Surface energy and mean nearest-neighbour distance in films that contain tin

The surface energy and mean nearest-neighbour distance shown here were calculated for 7 films that contain tin with UPET at the PET-OMAD-S level.

```
crystal         crystal structure    film  surface energy (J/m²)  mean nearest-neighbour distance (Å)
BaSnS2(010)                P2_1/c   5.9 Å                   0.21                                 2.67
Si2GeSn(110)               P4/mmm   5.4 Å                   0.39                                 2.57
AuSn(11-20)             NiAs type   4.3 Å                   0.68                                 2.74
GeSn3C2(11-20)               P3m1   5.6 Å                   0.81                                 2.16
CuAu3Sn4(100)                C2/m  11.0 Å                   0.95                                 2.64
SnSiO4(010)                  Cmmm  16.1 Å                   1.30                                 1.84
Ti3Sn(111)             Cu3Au type   7.2 Å                   1.54                                 2.83
```

The largest mean nearest-neighbour distance belongs to Ti3Sn(111) with 2.83 Å, the smallest mean nearest-neighbour distance to SnSiO4(010) with 1.84 Å. Across these crystals, the surface energy varies without a clear dependence on the mean nearest-neighbour distance. The mean nearest-neighbour distance hardly separates BaSnS2(010) (2.67 Å) from CuAu3Sn4(100) (2.64 Å), while the surface energy does, with 0.21 J/m² against 0.95 J/m².